# Crystals that contain selenium: Poisson's ratio, volume per atom, longitudinal speed of sound and transverse speed of sound

Here are 19 crystals that contain selenium, each with its Poisson's ratio, volume per atom, longitudinal speed of sound and transverse speed of sound. The numbers come from calculations with PBE, run in GPAW 26.7.0. PBE tends to overestimate volumes a little. That makes its densities slightly lower than measured ones. Not all of these crystals are known to be makeable. Calculations of this kind cannot settle that, and some exist only on paper.

```
crystal,structure,Poisson's ratio,volume per atom (Å³),longitudinal speed of sound (km/s),transverse speed of sound (km/s)
CaGa2Se4,I-4,0.29,27.880,2.902,1.6
GeSn2Te2Se,P3m1,0.24,29.702,3.126,1.8
CdPb2Se3,P-3m1,0.33,27.638,3.152,1.6
Cd2TeSe,P3m1,0.34,32.675,3.258,1.6
ZnHgSe2,P3m1,0.33,27.058,3.321,1.7
Cd2Hg2SeS3,Pmm2,0.36,27.366,3.405,1.6
Y4P2Se3,P-43m,0.42,32.141,3.644,1.3
ZnCd2Se3,I-4m2,0.33,27.442,3.715,1.9
GePbSe2,P4/mmm,0.24,26.622,3.734,2.2
MnSe,I-4m2,0.38,24.471,3.814,1.7
Y4P2Se2S,P-42m,0.42,31.203,3.840,1.4
CaY2Se4,spinel,0.39,30.953,3.927,1.7
Zn2TeSe,P-4m2,0.29,26.380,3.950,2.2
Zn4TeSe3,P-43m,0.29,24.931,4.108,2.2
Zn2CdSe2S,I-4m2,0.32,24.196,4.197,2.2
AlAgSeS,I2_12_12_1,0.35,23.403,4.332,2.1
MgZnSe2,Pmc2_1,0.33,25.245,4.343,2.2
Sc3PbSe4,Pm-3m,0.29,22.966,4.362,2.4
Al2CdSe4,spinel,0.32,23.474,4.500,2.3
```

As a rule, the volume per atom is smaller where the longitudinal speed of sound is higher. Y4P2Se2S and ZnHgSe2 go against this tendency. Y4P2Se2S has the higher longitudinal speed of sound, 3.840 km/s against 3.321 km/s. Yet its volume per atom is larger, 31.203 Å³ against 27.058 Å³.

CaY2Se4 and Cd2Hg2SeS3 also go against the trend. CaY2Se4 has the higher longitudinal speed of sound, at 3.927 km/s against 3.405 km/s. Yet its volume per atom of 30.953 Å³ is larger than the 27.366 Å³ of Cd2Hg2SeS3. The longitudinal speed of sound barely separates MnSe (3.814 km/s) from Y4P2Se2S (3.840 km/s). The volume per atom does, at 24.471 Å³ and 31.203 Å³. The longitudinal speed of sound spans a range from 2.902 km/s for CaGa2Se4 to 4.500 km/s for Al2CdSe4.